For 8 crystals of space group I-42d, we calculate the band gaps with PBEsol, running the calculations in VASP, and collect the results in the table below. The mean atomic mass is simple arithmetic on the formula, not an output of the calculations.

```
crystal  mean atomic mass (u)  band gap (eV)
MgGeP2                     40           1.35
ZnGeP2                     50           1.13
SiO2                       20           5.91
CO2                        15           7.63
SiS2                       31           2.92
CuAgI2                    106           1.01
AgInTe2                   119           0.08
ZnSiP2                     39           1.16
```

- CO2 has the largest band gap in the table, 7.63 eV, while AgInTe2 has the smallest, 0.08 eV.
- Crystals with a higher mean atomic mass mostly have a smaller band gap.
- With a mean atomic mass of 40 u, MgGeP2 outranks ZnSiP2 at 39 u. Its band gap, however, comes out larger: 1.35 eV for MgGeP2 against 1.16 eV for ZnSiP2.
- Among the crystals, 3 contain phosphorus. Their mean band gap is 1.21 eV, against 3.51 eV for all the others.